Table of minimum direct gap and mean nearest-neighbour distance for crystals that contain silicon

This section reports minimum direct gap and mean nearest-neighbour distance of 12 crystals that contain silicon, computed with WC in Quantum ESPRESSO. Mean atomic masses follow from the formula of each crystal and are not results of the calculations.

```
crystal	structure	minimum direct gap (eV)	mean nearest-neighbour distance (Å)	mean atomic mass (u)
SiO2	Pa-3	4.27	1.82	20.03
ZrSiC2	P6_3mc	0.83	1.97	35.83
SiO2	P4_12_12	5.66	1.62	20.03
SiO2	Ama2	5.75	1.62	20.03
SiO2	P6_222	5.82	1.62	20.03
ZnSiN2	P3m1	0.69	1.78	30.37
SiO2	fluorite	1.91	1.97	20.03
RuSi	P2_13	0.32	2.38	64.58
Si3Ge	P3m1	0.81	2.37	39.22
SiGe	wurtzite	0.38	2.39	50.36
VIrSi	half-Heusler	0.85	2.47	90.42
HfSiO4	I4_1/amd	5.79	1.71	45.10
```

The mean atomic mass and the mean nearest-neighbour distance broadly rise together: a higher mean atomic mass usually comes with a larger mean nearest-neighbour distance. The tendency does not hold for HfSiO4 compared with SiO2 (fluorite). With a higher mean atomic mass (45.10 u, against 20.03 u for SiO2 (fluorite)), HfSiO4 has a smaller mean nearest-neighbour distance, 1.71 Å against 1.97 Å.